# Ionisation energy, electron affinity and minimum direct gap computed for a set of sheets that contain oxygen

Below are the ionisation energy, electron affinity and minimum direct gap of 13 sheets that contain oxygen. They were calculated with VASP 6.6.1, using r2SCAN. These calculations started from structures that had already been relaxed with PBE+D3(BJ).

\begin{tabular}{lrrrr}
\hline
crystal & form & ionisation energy (eV) & electron affinity (eV) & minimum direct gap (eV) \\
\hline
Mg2H2O3 & single layer & 4.026 & 0.606 & 3.4 \\
AlClO & 3 layers & 8.243 & 1.564 & 6.9 \\
ZrP2H2O6 & 2 layers & 6.876 & 1.989 & 4.9 \\
PbO & 2 layers & 4.910 & 2.139 & 3.0 \\
TeO2 & single layer & 6.234 & 3.317 & 3.0 \\
SnO & 2 layers & 4.700 & 3.480 & 2.5 \\
LaBiS2O & 2 layers & 5.294 & 4.460 & 0.8 \\
CdMoTeO6 & 2 layers & 8.389 & 4.993 & 3.5 \\
WO2 & 4 layers & 6.462 & 5.277 & 1.7 \\
WMoO4 & single layer & 6.883 & 5.633 & 1.9 \\
PtO2 & 5 layers & 7.311 & 5.671 & 2.2 \\
TaVO5 & 2 layers & 8.943 & 6.851 & 2.5 \\
NiO2 & 4 layers & 8.593 & 7.338 & 1.5 \\
\hline
\end{tabular}

As a tendency, the minimum direct gap was smaller for crystals with a larger electron affinity. One exception was TaVO5: its electron affinity was larger than that of LaBiS2O (6.851 eV against 4.460 eV), yet its minimum direct gap was larger (2.5 eV against 0.8 eV). The largest minimum direct gap was found for AlClO, at 6.9 eV. The smallest minimum direct gap belonged to LaBiS2O, at 0.8 eV.